The formation energy, mean nearest-neighbour distance and band gap of 15 crystals that contain titanium were calculated with AM05 in Quantum ESPRESSO 7.5, and the results are collected in the following table. The mean atomic mass in the table is not a result of the calculations but follows directly from the formula.

| crystal | structure | formation energy (eV/atom) | mean atomic mass (u) | mean nearest-neighbour distance (Å) | band gap (eV) |
|---|---|---|---|---|---|
| BaTiSe3 | P4mm | -1.4213 | 84.4 | 2.6559 | 0.00 |
| TiGe | NiAs type | -0.4480 | 60.2 | 2.5942 | 0.00 |
| Ti2N | CdI2 type | -1.3662 | 36.6 | 2.0705 | 0.00 |
| TiGaFeCo | F-43m | -0.5288 | 58.1 | 2.4775 | 0.00 |
| BaTiS3 | P4mm | -1.6051 | 56.3 | 2.5346 | 0.00 |
| TiAl2Ag | P-6m2 | -0.2399 | 52.4 | 2.7738 | 0.00 |
| TiWSi2Ge2 | F222 | -0.3943 | 72.2 | 2.5379 | 0.00 |
| TiNbN2 | P-6m2 | -1.3901 | 42.2 | 2.1627 | 0.00 |
| TiPdSi | half-Heusler | -0.6963 | 60.8 | 2.5149 | 0.83 |
| TiSiC2 | P6_3mc | -0.0688 | 25.0 | 1.9300 | 1.14 |
| BaSrTi2O6 | Fm-3m | -3.1136 | 41.7 | 2.1361 | 1.82 |
| BaTiO3 | P4mm | -3.0985 | 46.6 | 2.0829 | 1.83 |
| HfTiO4 | P-42_1m | -3.2133 | 48.4 | 1.9667 | 2.42 |
| TiSnO4 | F-43m | -2.1266 | 38.4 | 1.8202 | 3.90 |
| ZrTiO4 | F-43m | -3.0705 | 33.8 | 1.8337 | 3.96 |

There is a general tendency for the mean atomic mass to be higher in crystals whose mean nearest-neighbour distance is larger, even if not every pair follows it. One exception is TiAl2Ag compared with TiPdSi. Its mean nearest-neighbour distance of 2.7738 Å exceeds the 2.5149 Å of TiPdSi, while its mean atomic mass of 52.4 u is lower than the 60.8 u of TiPdSi. The mean nearest-neighbour distance ranges from 1.8202 Å for TiSnO4 up to 2.7738 Å for TiAl2Ag.